We calculated the density of states near the Fermi level, mean nearest-neighbour distance and formation energy of 7 crystals of space group P4mm. The method was optB88-vdW. The program was CP2K 2026.2. The results are collected in the table below. The average atomic mass is given for reference. It follows from the formula of each crystal.

| crystal | DOS within 0.2 eV of the Fermi level (states/eV per atom) | mean nearest-neighbour distance (Å) | formation energy (eV/atom) | mean atomic mass (u) |
|---|---|---|---|---|
| Cd4TeSe2S | 0.172 | 2.7705 | -0.48 | 95.9 |
| Cd4TeSeS2 | 0.126 | 2.6815 | -0.55 | 90.0 |
| YTaCu2Si4 | 0.287 | 2.5549 | -0.28 | 63.7 |
| YHfCu2Si4 | 0.443 | 2.5822 | -0.38 | 63.4 |
| YNbCu2Si4 | 0.313 | 2.5554 | -0.31 | 52.7 |
| ZnGeS2 | 0.144 | 2.4663 | -0.31 | 50.5 |
| YVCu2Si4 | 0.396 | 2.5364 | -0.22 | 47.4 |

Now compare the mean nearest-neighbour distance with the formation energy. Crystals with a larger mean nearest-neighbour distance mostly have a lower formation energy. This is a tendency, not a strict rule. Here is one exception. The mean nearest-neighbour distance of YTaCu2Si4 is 2.5549 Å, and that of ZnGeS2 is 2.4663 Å. So YTaCu2Si4 has the larger mean nearest-neighbour distance. But the formation energy of YTaCu2Si4 is higher: -0.28 eV/atom, compared with -0.31 eV/atom for ZnGeS2. Let us compare averages. The 3 crystals that contain sulfur have a mean formation energy of -0.45 eV/atom. The rest have a mean formation energy of -0.30 eV/atom. Follow the formation energy along YVCu2Si4 -0.22 eV/atom, YNbCu2Si4 -0.31 eV/atom, YTaCu2Si4 -0.28 eV/atom. It does not move steadily in one direction as the element moves down its group. The formation energy is highest for YVCu2Si4. Its value is -0.22 eV/atom. The formation energy is lowest for Cd4TeSeS2. Its value is -0.55 eV/atom.